Computed density of states near the Fermi level, work function and mean nearest-neighbour distance for a set of films with (10-10) faces that contain silicon

The table lists the density of states near the Fermi level, work function and mean nearest-neighbour distance of 16 films with (10-10) faces that contain silicon, which I calculated with PBEsol in the unnamed code.

```
crystal,crystal structure,film,DOS within 0.2 eV of the Fermi level (states/eV per atom),work function (eV),mean nearest-neighbour distance (Å)
ScCuSi(10-10),–,"11 Å, Sc at the surface",0.32,3.22,2.5307
Zr3Ti3SiGe2(10-10),P-62m,18.2 Å,0.79,3.64,2.6459
LiSc2Cu3Si3(10-10),–,"11 Å, Li at the surface",0.49,3.82,2.4973
MgSc2Cu3Si3(10-10),–,"11 Å, Mg at the surface",0.46,3.99,2.5252
ZrReSi(10-10),P-62m,18.0 Å,0.45,4.07,2.5667
Rh7Si2Pb5(10-10),–,"11 Å, Si at the surface",0.57,4.27,2.5373
Sc2CdCu3Si3(10-10),–,"11 Å, Cd at the surface",0.51,4.49,2.5204
Ti2ReMoSi2(10-10),–,"8 Å, Mo at the surface",0.91,4.50,2.4794
MnAl2Si(10-10),P6_3/mmc,10.3 Å,0.48,4.51,2.4442
TiReSi(10-10),P-62m,19.5 Å,0.47,4.58,2.4842
Ti2ReWSi2(10-10),–,"8 Å, W at the surface",0.89,4.61,2.4873
Pd2Si(10-10),P-62m,11.2 Å,0.26,4.84,2.4089
CoNiSi4(10-10),R-3m,5.4 Å,0.46,4.85,2.2666
Co2PdSi6(10-10),P-3m1,13.1 Å,0.36,4.92,2.2839
Co2PtSi6(10-10),P-3m1,6.6 Å,0.50,4.94,2.2791
Pt2Si(10-10),P-62m,22.5 Å,0.23,5.22,2.4039
```

In general, where the work function is larger, the mean nearest-neighbour distance tends to be smaller. Rh7Si2Pb5(10-10) and LiSc2Cu3Si3(10-10) go against this. Rh7Si2Pb5(10-10) has the larger work function of the two (4.27 eV against 3.82 eV), but its mean nearest-neighbour distance of 2.5373 Å is larger than the 2.4973 Å of LiSc2Cu3Si3(10-10). Of all entries, Pt2Si(10-10) shows the largest work function, at 5.22 eV, while the smallest work function belongs to ScCuSi(10-10), at 3.22 eV.